# Table of formation energy and maximum atomic spin moment for crystals that contain chromium

Here we list formation energy and maximum atomic spin moment for 10 crystals that contain chromium. The calculations used PBE and were run in VASP 6.6.1. The mean atomic mass is not a calculated result. It follows from the formula.

| crystal | structure | mean atomic mass (u) | formation energy (eV/atom) | max. spin moment of an atom (μB) |
|---|---|---|---|---|
| Li2CrO3 | C2/c | 18.98 | −2.09 | 1.9 |
| TaCrN2 | P4/mmm | 65.24 | −0.71 | 2.5 |
| Zr10CrSb5 | I422 | 98.31 | −0.59 | 1.1 |
| Ba7Cr2Al2Ge9 | Fmm2 | 88.65 | −0.41 | 3.3 |
| Nb6Cr8Co8Ge7 | Fm-3m | 67.35 | −0.15 | 0.3 |
| CrAl3Fe2 | R32 | 40.77 | −0.13 | 1.9 |
| CrRh3Sn2Pb3 | Fmmm | 135.53 | −0.11 | 3.1 |
| Ti2Cr3Ga3Au | P6_3/mcm | 73.10 | −0.05 | 2.9 |
| Nb4Zn7Cr2 | R-3m | 71.79 | −0.02 | 0.0 |
| Cr7Ru6C8 | P6/m | 50.78 | 0.34 | 3.7 |

The maximum atomic spin moment does not follow the formation energy in any clear way in these data.